The table below lists the volume per atom and formation energy of 11 crystals of space group C2/m, as I calculated them with optB88-vdW in CP2K.

```
crystal      volume per atom (Å³)  formation energy (eV/atom)
TiSn2Se6                   25.858                      -0.540
NbSnSe4                    25.845                      -0.532
Hf2TiSe6                   24.492                      -1.364
W2TeSe3                    23.037                      -0.378
Sr2Ta2GaIr4                22.098                      -0.502
PtSnS4                     21.462                      -0.550
ZrPtS4                     20.989                      -1.123
Zr2SiGe                    19.255                      -0.555
Hf2SiGe                    18.607                      -0.421
Ti2SiGe                    15.672                      -0.434
Sc5In2N7                   11.936                      -1.498
```

In this table the highest formation energy belongs to W2TeSe3, with -0.378 eV/atom, and the lowest formation energy to Sc5In2N7, with -1.498 eV/atom. In these data the volume per atom shows no clear dependence on the formation energy. In the series Ti2SiGe -0.434 eV/atom, Zr2SiGe -0.555 eV/atom, Hf2SiGe -0.421 eV/atom, only one element changes, but the formation energy neither rises nor falls all the way.